## Ionisation energy, minimum direct gap and electron affinity across a set of films that contain tellurium

This update covers 15 films that contain tellurium, with the ionisation energy, minimum direct gap and electron affinity of each calculated with r2SCAN in VASP. For the geometry, we relied on structures relaxed earlier with PBEsol.

```
crystal           crystal structure                     film  ionisation energy (eV)  minimum direct gap (eV)  electron affinity (eV)
Rh4As3PTe4(001)                   –   12 Å, P at the surface                     4.9                      0.3                     4.7
Ag6TeO6(11-20)                  R-3                    5.1 Å                     5.0                      0.3                     4.9
Rh4SbAs3Te4(001)                  –  12 Å, Sb at the surface                     4.9                      0.4                     4.6
Pb2TeS(110)                  P4/mmm                    9.4 Å                     4.3                      0.4                     3.9
Pb3Te2S(100)                 I4/mmm                   11.1 Å                     4.5                      0.5                     4.3
GeSnTeS(11-20)                  R3m                    6.2 Å                     4.5                      0.5                     4.1
CdHg2Te2Se(010)                   –  14 Å, Se at the surface                     5.4                      0.7                     4.8
Te8Se(100)                       C2                   14.8 Å                     4.8                      0.7                     4.2
Hg2TeSe(110)                      –   9 Å, Te at the surface                     5.0                      0.7                     4.3
Sn2TeS(010)                      Cm                    8.5 Å                     4.6                      0.9                     3.8
ScInTeS(11-20)                    –   7 Å, Te at the surface                     4.8                      1.0                     3.9
NaGaTe2(101)                 I4/mcm                   10.4 Å                     5.2                      1.3                     4.0
GaCuTe2(110)                  I-42d                    8.5 Å                     4.9                      1.4                     3.9
MgCd4Te3Se2(100)              I-4m2                    6.7 Å                     5.4                      1.8                     3.7
Mg2ZnHg2Te5(010)                 Cm                    9.0 Å                     5.6                      1.8                     3.7
```

Where the electron affinity is larger, the minimum direct gap is usually smaller. A case that breaks the pattern is CdHg2Te2Se(010) next to Pb2TeS(110). Its electron affinity is larger, 4.8 eV compared with 3.9 eV, and still its minimum direct gap is larger, 0.7 eV compared with 0.4 eV.